Crystals that contain gold and their densities of states near the Fermi level

We used VASP 6.6.1 with LAK to calculate the densities of states near the Fermi level of 10 crystals that contain gold. The table shows the values. All structures were first relaxed with r2SCAN. The column for mean atomic mass is derived from the formula alone.

| crystal | mean atomic mass (u) | DOS within 0.2 eV of the Fermi level (states/eV per atom) |
|---|---|---|
| In4AgAu (P4/mmm) | 127.4 | 0.34 |
| CuAuSn (I4/mmm) | 126.4 | 0.27 |
| Ag4Au (Ccce) | 125.7 | 0.24 |
| In4AuPd (P4/mmm) | 127.1 | 0.31 |
| AuSbTeSe (R3m) | 131.3 | 0.31 |
| In4NiAu (P4/mmm) | 119.2 | 0.36 |
| ScAlAu (P6_3mc) | 89.6 | 0.45 |
| Au3Bi (Pmmn) | 200.0 | 0.37 |
| CuAu3Sn4 (P2/m) | 141.2 | 0.31 |
| Cu5AuSn2 (Amm2) | 94.0 | 0.25 |

- In this set, the density of states near the Fermi level does not follow the mean atomic mass in any clear way.
- At 0.45 states/eV per atom, the density of states near the Fermi level of ScAlAu is the highest in the set. The density of states near the Fermi level of Ag4Au is the lowest, at 0.24 states/eV per atom.
- The mean density of states near the Fermi level is 0.28 states/eV per atom over the 3 crystals that contain tin and 0.34 states/eV per atom over the remaining ones.